Table of ionisation energy, electron affinity and band gap for sheets that contain tungsten

I calculated the ionisation energy, electron affinity and band gap for 8 sheets that contain tungsten with PBE0@PBE, using GPAW, and list the results below. Structural relaxation was done separately, with PBE+D3(BJ), before these runs.

| crystal | form | ionisation energy (eV) | electron affinity (eV) | band gap (eV) |
|---|---|---|---|---|
| WS2 | single layer | 6.3 | 3.160 | 3.111 |
| WSeS | single layer | 5.9 | 2.915 | 3.002 |
| W2SeS3 | 2 layers | 6.1 | 3.526 | 2.539 |
| WSe2 | 2 layers | 5.5 | 3.111 | 2.405 |
| WMoSe4 | 2 layers | 5.6 | 3.212 | 2.347 |
| W2Se3S | 2 layers | 5.3 | 2.964 | 2.329 |
| WMoTe4 | single layer | 5.2 | 2.934 | 2.315 |
| WMoS4 | 4 layers | 5.8 | 3.612 | 2.148 |

On the whole, the ionisation energy rises with the band gap, though not for every pair. WSe2 and WMoS4 go against this: WSe2 has the larger band gap of the two (2.405 eV against 2.148 eV), yet its ionisation energy is lower (5.5 eV against 5.8 eV).